The table lists the density of states near the Fermi level, distance to the site's neighbours and change in volume per atom of 16 point defects in crystals that contain tantalum, calculated with r2SCAN in VASP 6.6.1.

| crystal | crystal structure | defect | DOS within 0.4 eV of the Fermi level (states/eV per atom) | mean distance to neighbours (Å) | change in volume (%) |
|---|---|---|---|---|---|
| Ta2NbIr | Heusler | 12.5% Pd | 0.52 | 2.82 | 0.213 |
| Hf3Ti4TaSi8 | Pm | 6.25% Al | 0.37 | 2.65 | 0.750 |
| TaC | rock salt | Ge-doped, cell of 54 atoms | 0.30 | 2.44 | 2.103 |
| Ta6NbC7 | Immm | 16.7% Hf | 0.29 | 2.27 | 1.419 |
| Ta3Nb2C5 | I4/mmm | 20% B | 0.32 | 2.26 | 1.460 |
| Ta2GaC | P6_3/mmc | Pb-doped, cell of 32 atoms | 0.36 | 3.01 | 1.795 |
| Ti2Ta2NbC5 | R3m | 5% P | 0.30 | 2.40 | 2.361 |
| TaMoN2 | P-3m1 | 12.5% C | 0.34 | 2.18 | 1.038 |
| Ta2NbN3 | P3 | Sb-doped, cell of 36 atoms | 0.12 | 2.20 | 1.098 |
| TaVN2 | P-6 | 16.7% Nb | 0.21 | 2.17 | -0.056 |
| HfTa2C3 | P2/m | 8.33% Si | 0.28 | 2.43 | 4.130 |
| Ta7Nb | Im-3m | Ti-doped, cell of 32 atoms | 1.28 | 2.87 | -0.215 |
| TaNb3N4 | Pmm2 | 8.33% V | 0.20 | 2.18 | -1.109 |
| TaSi3C4 | P3m1 | 12.5% N | 0.18 | 2.04 | -1.126 |
| TaNb2C3 | P-3m1 | Ti-doped, cell of 24 atoms | 0.33 | 2.22 | -0.735 |
| Ta3AlC2 | P6_3/mmc | 16.7% Zr | 0.28 | 2.25 | 3.168 |

In most cases, the crystals with the higher density of states near the Fermi level also have the larger distance to the site's neighbours. The tendency does not hold for TaMoN2 with 12.5% C and HfTa2C3 with 8.33% Si. Although TaMoN2 with 12.5% C has a higher density of states near the Fermi level, 0.34 states/eV per atom compared with 0.28 states/eV per atom, its distance to the site's neighbours of 2.18 Å is smaller than the 2.43 Å of HfTa2C3 with 8.33% Si. Across the table, the density of states near the Fermi level spans from 0.12 states/eV per atom for Sb-doped Ta2NbN3 up to 1.28 states/eV per atom for Ti-doped Ta7Nb.